For 6 crystals of space group P6_3/mmc, the minimum direct gaps were calculated with MS2 in GPAW and are given in the table. The mean atomic mass is not a calculated result but follows from the formula.

```
crystal,minimum direct gap (eV),mean atomic mass (u)
NaBeP,2.3,20.99
NaBeBi,1.1,80.33
Li3Sb,2.2,35.65
NaBeSb,1.8,51.25
LiO,2.9,11.47
NaBeAs,2.0,35.64
```

The minimum direct gap ranges from 1.1 eV for NaBeBi to 2.9 eV for LiO. Crystals with a higher mean atomic mass tend to have a smaller minimum direct gap. This does not hold for Li3Sb and NaBeAs. The mean atomic mass of Li3Sb is higher, 35.65 u against 35.64 u, while its minimum direct gap is larger, 2.2 eV against 2.0 eV. Replacing one element by the next in its group gives the series NaBeP 2.3 eV, NaBeAs 2.0 eV, NaBeSb 1.8 eV, NaBeBi 1.1 eV. The minimum direct gap decreases throughout.